Using GPAW, the minimum direct gaps of 14 crystals that contain oxygen were calculated with PBEsol+D3(BJ). The results are set out in the table below. The calculations use structures that had previously been relaxed with PBEsol. The mean atomic mass follows from the formula of each crystal and is not among the calculated results.

```
crystal           mean atomic mass (u)  minimum direct gap (eV)
RbTlO (P4/nmm)                     102                     1.02
NaTlO (P6_3mc)                      81                     1.57
Cu7AuO4 (P2/m)                      59                     0.40
MgCd5O6 (P31m)                      57                     0.16
In2O3 (R-3c)                        56                     1.15
SnO2 (P1)                           50                     2.50
HgSO4 (Pmn2_1)                      49                     2.00
SiGeSn2O8 (Cmmm)                    39                     1.17
Mg3Zn4CdO8 (Pm)                     36                     0.86
AgNO3 (R-3c)                        34                     1.61
NaClO3 (P2_1/m)                     21                     5.10
Al2O3 (R-3c)                        20                     6.04
KNO3 (R3m)                          20                     3.02
MgO (wurtzite)                      20                     3.26
```

By and large, the minimum direct gap falls as the mean atomic mass rises in this table, so that a higher mean atomic mass usually means a smaller minimum direct gap. An exception is NaTlO: its mean atomic mass is higher than that of Mg3Zn4CdO8 (81 u against 36 u), yet its minimum direct gap is larger (1.57 eV against 0.86 eV). The largest minimum direct gap in the table belongs to Al2O3, at 6.04 eV, and the smallest to MgCd5O6, at 0.16 eV.